For 9 crystals of three elements, the volume per atom and net spin moment per atom were calculated with PBEsol using SIESTA. The results are collected in the following table.

<table>
<tr><th>crystal</th><th>structure</th><th>volume per atom (Å³)</th><th>net moment per atom (μB)</th></tr>
<tr><td>TaFeO4</td><td>I-4m2</td><td>12.19</td><td>0.000</td></tr>
<tr><td>Fe2NiCu</td><td>Cm</td><td>11.06</td><td>1.428</td></tr>
<tr><td>VGaSe4</td><td>Cmmm</td><td>22.26</td><td>0.086</td></tr>
<tr><td>Fe2NiCu2</td><td>Immm</td><td>11.09</td><td>1.116</td></tr>
<tr><td>VSnS4</td><td>Imma</td><td>20.90</td><td>0.131</td></tr>
<tr><td>NbVO4</td><td>Imm2</td><td>17.59</td><td>0.321</td></tr>
<tr><td>LiTiTe2</td><td>P-3m1</td><td>22.64</td><td>0.177</td></tr>
<tr><td>NiHgF3</td><td>cubic perovskite</td><td>12.29</td><td>0.395</td></tr>
<tr><td>MnCoNi2</td><td>P3m1</td><td>10.31</td><td>0.459</td></tr>
</table>

In most cases, a crystal with a larger net spin moment per atom has a smaller volume per atom. LiTiTe2 and TaFeO4 run against this tendency. LiTiTe2 has the larger net spin moment per atom of the two (0.177 μB against 0.000 μB), yet its volume per atom is larger (22.64 Å³ against 12.19 Å³). Of the crystals in the table, LiTiTe2 has the largest volume per atom (22.64 Å³) and MnCoNi2 the smallest (10.31 Å³).